**Band gap and electron affinity of single layers**

Calculations with HSE03, performed in VASP, provide the band gap and electron affinity of the 12 single layers gathered in the following table. The crystal structures entering these calculations had been relaxed with PBE+D3(BJ) in a prior step.

| crystal | band gap (eV) | electron affinity (eV) |
|---|---|---|
| GeSnSe2S2 | 0.75 | 5.472 |
| InSe | 2.30 | 4.096 |
| ZrHfSe4 | 0.92 | 4.971 |
| TiS2 | 0.41 | 5.551 |
| GeSn3Se8 | 0.87 | 5.392 |
| InTe | 2.13 | 3.655 |
| CuI | 3.10 | 2.327 |
| WSe2 | 2.04 | 3.348 |
| MoSe2 | 1.95 | 3.680 |
| InS | 2.62 | 4.210 |
| Bi2S3 | 1.59 | 5.185 |
| BiBr3 | 3.57 | 4.143 |

Of all entries, TiS2 shows the largest electron affinity and CuI the smallest. The band gap and the electron affinity broadly move in opposite directions: where the band gap is larger, the electron affinity is usually smaller. Among the departures from this tendency is BiBr3. Its band gap of 3.57 eV exceeds the 2.04 eV of WSe2, whereas its electron affinity (4.143 eV) is larger than the 3.348 eV found for WSe2. The mean electron affinity is 5.104 eV among the 4 crystals that contain sulfur and 3.952 eV among the remaining ones.